## Computed mean nearest-neighbour distance, formation energy and density for crystals that contain barium

Below are the calculated mean nearest-neighbour distance, formation energy and density of 13 crystals that contain barium. All values come from SevenNet-0 calculations in SevenNet.

```
crystal	mean nearest-neighbour distance (Å)	formation energy (eV/atom)	density (g/cm³)
Ba3SrMg2P3Cl3 (Cm)	2.7714	-1.44	3.253
Ba2Ti3PbO9 (P4/mmm)	2.1660	-2.86	6.584
Ba2ScTaO6 (Fm-3m)	2.2147	-3.24	6.885
BaSrHf2O6 (R3m)	2.2540	-3.41	7.750
BaHf2SnO6 (P4/mmm)	2.2542	-2.94	8.096
Ba8ZrHfO12 (R-3)	2.3797	-2.87	6.169
Ba2ZrTiO6 (P4/mmm)	2.2090	-3.19	5.940
Ba2ZnS3 (P-6)	2.5520	-1.49	3.204
Ba2Si3Ge (C222)	2.7066	-0.44	4.446
Ba3SrNb2O9 (P6_3/mmc)	2.1873	-2.89	5.307
BaSr2Hf3O9 (P4/mmm)	2.2443	-3.41	7.622
BaZr2SnO6 (P4/mmm)	2.2807	-2.78	5.885
Ba4Mg2P3Cl3 (C2/m)	2.8098	-1.46	3.372
```

BaHf2SnO6 and Ba3SrNb2O9 have almost the same formation energy (−2.94 eV/atom and −2.89 eV/atom) but clearly different density (8.096 g/cm³ and 5.307 g/cm³). The formation energy and the density tend to run in opposite directions: a higher formation energy usually comes with a lower density. Ba2Si3Ge does not follow this tendency: its formation energy is higher than that of Ba2ZnS3 (−0.44 eV/atom compared with −1.49 eV/atom), yet its density is higher (4.446 g/cm³ compared with 3.204 g/cm³).